For 16 point defects in crystals that contain gallium, the change in volume per atom, maximum gap near the Fermi level and distance to the site's neighbours were calculated with r2SCAN+rVV10 using the unnamed plane-wave code, and the results are collected in the following table.

| crystal | crystal structure | defect | change in volume (%) | max. gap near the Fermi level (eV) | mean distance to neighbours (Å) |
|---|---|---|---|---|---|
| Ga5In2As2P5 | R3m | 25% Se | 1.4 | 0.206 | 2.5221 |
| GaSb | zinc blende | Cd-doped, cell of 54 atoms | 0.6 | 0.400 | 2.7316 |
| Ga3InTeS3 | P3m1 | Zn-doped, cell of 32 atoms | −1.3 | 1.141 | 2.3955 |
| Al3Ga4As5P2 | R3m | Si-doped, cell of 42 atoms | 0.0 | 1.288 | 2.3753 |
| Al2Ga2As3P | R3m | Zn-doped, cell of 32 atoms | −0.2 | 1.452 | 2.4062 |
| AgGaS2 | I-42d | In-doped, cell of 32 atoms | 1.7 | 1.452 | 2.4575 |
| GaAlAs2 | Pmn2_1 | S-doped, cell of 32 atoms | −0.2 | 1.502 | 2.4543 |
| Ca2Ga2O5 | Ima2 | Pb-doped, cell of 36 atoms | 5.0 | 1.614 | 2.2390 |
| InGaZnO4 | R3m | Co-doped, cell of 28 atoms | −3.5 | 1.632 | 1.9771 |
| Ga3InN4 | P6_3mc | Al-doped, cell of 32 atoms | −0.5 | 1.649 | 1.9055 |
| Ga2SnI6 | R3 | Bi-doped, cell of 36 atoms | 0.0 | 1.813 | 3.2738 |
| GaS | P6_3/mmc | Al-doped, cell of 32 atoms | 0.1 | 1.852 | 2.3383 |
| ZnGa2O4 | spinel | Co-doped, cell of 28 atoms | −1.2 | 2.340 | 1.9298 |
| AlGa7N8 | P3m1 | 3.57% Mg | 0.4 | 2.478 | 2.0206 |
| GaN | wurtzite | Be-doped, cell of 36 atoms | −1.8 | 2.526 | 1.8142 |
| YGaO3 | Pnma | Sn-doped, cell of 40 atoms | 3.4 | 4.133 | 2.1146 |

Crystals with a larger distance to the site's neighbours tend to have a smaller maximum gap near the Fermi level, although the relation is not strict. A case that does not fit is that of Bi-doped Ga2SnI6 and Si-doped Al3Ga4As5P2. The distance to the site's neighbours is 3.2738 Å for Bi-doped Ga2SnI6 and 2.3753 Å for Si-doped Al3Ga4As5P2, and the maximum gap near the Fermi level is 1.813 eV and 1.288 eV, so the crystal with the larger distance to the site's neighbours here has the larger maximum gap near the Fermi level. Of the crystals listed, 3 contain nitrogen. Their mean distance to the site's neighbours is 1.9134 Å, while the mean for all others is 2.4012 Å. The values of distance to the site's neighbours span the interval between Be-doped GaN, at 1.8142 Å, and Bi-doped Ga2SnI6, at 3.2738 Å.